This table contains 10 point defects in crystals that contain gallium with their maximum gap near the Fermi level and defect formation energy, calculated with r2SCAN in VASP 6.6.1.

| crystal | crystal structure | defect | max. gap near the Fermi level (eV) | defect formation energy (eV) |
|---|---|---|---|---|
| Lu3GaO6 | R-3 | O vacancy (site 1 of 2), cell of 39 atoms | 3.2 | 6.33 |
| Al2Ga2GeO8 | C2/m | O vacancy (next to 2 Al and 1 Ge), cell of 25 atoms | 2.3 | 5.85 |
| Ba2NbGaO6 | P4/mmm | Nb-on-Ga antisite, cell of 40 atoms | 1.7 | −2.67 |
| Al2GaN3 | Cmc2_1 | Al-on-Ga antisite, cell of 48 atoms | 4.0 | −2.04 |
| Ga4PN3 | P-43m | N-on-P antisite, cell of 64 atoms | 0.3 | −1.69 |
| AlGaAg2S4 | I-4 | Ga vacancy, cell of 31 atoms | 1.8 | 5.01 |
| AlGa5Sb6 | C222 | Ga vacancy (site 3 of 3), cell of 23 atoms | 0.4 | 2.47 |
| Ga3AlN4 | P3m1 | Al vacancy, cell of 31 atoms | 0.8 | 8.98 |
| GaBP2 | R3m | P-on-Ga antisite, cell of 28 atoms | 0.6 | 1.76 |
| Al4GaSb5 | Imm2 | Sb-on-Al antisite (site 1 of 2), cell of 30 atoms | 0.6 | 2.07 |

No clear dependence of maximum gap near the Fermi level on defect formation energy is apparent in these data. The largest value of maximum gap near the Fermi level belongs to the Al-on-Ga antisite in Al2GaN3 (4.0 eV), the smallest to the N-on-P antisite in Ga4PN3 (0.3 eV). Neutral defects only. Atoms added or removed are exchanged with the pure elements.